This table covers 9 point defects in crystals that contain tin. It gives their change in volume per atom and distance to the site's neighbours, calculated with PBE. The program was VASP 6.6.1.

| crystal | crystal structure | defect | change in volume (%) | mean distance to neighbours (Å) |
|---|---|---|---|---|
| Si3GeSn2N8 | Imm2 | B-doped, cell of 28 atoms | 0.351 | 1.872 |
| Si7SnC8 | R3m | 4.76% Ga | 0.759 | 2.020 |
| CdSn5O6 | Pmm2 | Bi-doped, cell of 24 atoms | -1.969 | 2.250 |
| Si5Ge2Sn | R3m | In-doped, cell of 32 atoms | -0.256 | 2.553 |
| Si4Ge3Sn | Pm | 8.33% Bi | 2.303 | 2.718 |
| SnSeS | Cm | 12.5% As | -0.292 | 2.752 |
| SnPbSeS | R3m | 14.3% Li | -2.690 | 2.915 |
| SnPbTe2 | R-3m | 25% Sb | -1.300 | 3.202 |
| ZnSnTe2 | Pm | 25% Ag | -5.494 | 3.355 |

The change in volume per atom is largest for Si4Ge3Sn with 8.33% Bi, 2.303 %, and smallest for ZnSnTe2 with 25% Ag, -5.494 %. As a rule, the distance to the site's neighbours is smaller where the change in volume per atom is larger. The rule is not strict. Not every pair fits. For Si4Ge3Sn with 8.33% Bi the change in volume per atom is 2.303 % and the distance to the site's neighbours is 2.718 Å. For B-doped Si3GeSn2N8 they are 0.351 % and 1.872 Å. The distance to the site's neighbours of Si4Ge3Sn with 8.33% Bi is larger, although its change in volume per atom is larger. Crystals that contain silicon: 4 entries, mean change in volume per atom 0.789 %. All others: mean change in volume per atom -2.349 %.